Calculations with PBE in Quantum ESPRESSO 7.5 supply the density of states near the Fermi level and surface energy of the 8 films with (110) faces gathered in the following table.

| crystal | crystal structure | film | DOS within 0.2 eV of the Fermi level (states/eV per atom) | surface energy (J/m²) |
|---|---|---|---|---|
| TaNbW3(110) | I4mm | 9.1 Å | 0.8 | 2.905 |
| WMoSi3Ge(110) | P4mm | 9.2 Å | 0.5 | 2.030 |
| ZrTiSi2Ge2(110) | F222 | 8.8 Å | 0.6 | 1.766 |
| NiCu(110) | CsCl type | 10.0 Å | 1.4 | 1.756 |
| MnNi(110) | CsCl type | 10.3 Å | 0.6 | 1.740 |
| Hf2TiN3(110) | I4/mmm | 8.9 Å | 0.4 | 1.442 |
| HfTi2N3(110) | I4/mmm | 6.5 Å | 0.4 | 1.291 |
| In2TeSe(110) | P4/mmm | 12.2 Å | 0.4 | 0.132 |

A higher surface energy is, for the most part, accompanied by a higher density of states near the Fermi level. An exception appears with WMoSi3Ge(110) and NiCu(110). Although WMoSi3Ge(110) has the higher surface energy (2.030 J/m² against 1.756 J/m²), its density of states near the Fermi level of 0.5 states/eV per atom is lower than the 1.4 states/eV per atom of NiCu(110). For ZrTiSi2Ge2(110) and NiCu(110), the surface energy is close (1.766 J/m² and 1.756 J/m²), whereas the density of states near the Fermi level is not (0.6 states/eV per atom and 1.4 states/eV per atom).